For 11 crystals that contain calcium, the bulk modulus and mean nearest-neighbour distance were calculated with PET-MAD-S 1.6 using UPET 0.3.1, and the results are collected in the table below.

```
crystal              bulk modulus (GPa)  mean nearest-neighbour distance (Å)
Ca2Ga3Pb3 (P-4m2)                 40.72                                 3.24
CaPb3Se2S2 (P4/mmm)               54.63                                 3.01
Ca3SnSe4 (Pm-3m)                  53.72                                 2.98
Ca2ZnBi2 (Ibam)                   35.68                                 2.93
CaPb2SbP (P3m1)                   28.08                                 2.92
Cs2CaZnBr6 (Fm-3m)                25.92                                 2.90
CaY4CdSe8 (F-43m)                 51.89                                 2.77
Ca4ScNbSe8 (C2/m)                 49.25                                 2.68
SrCa3Zn2As4 (Amm2)                37.92                                 2.55
Ca12As3PN4 (Pm)                   62.93                                 2.52
Ca2ClF3 (R3m)                     52.27                                 2.36
```

At 62.93 GPa, the bulk modulus of Ca12As3PN4 is the highest in the set. At the other end, Cs2CaZnBr6 has a bulk modulus of 25.92 GPa. In this table, the mean nearest-neighbour distance and the bulk modulus show no clear relationship.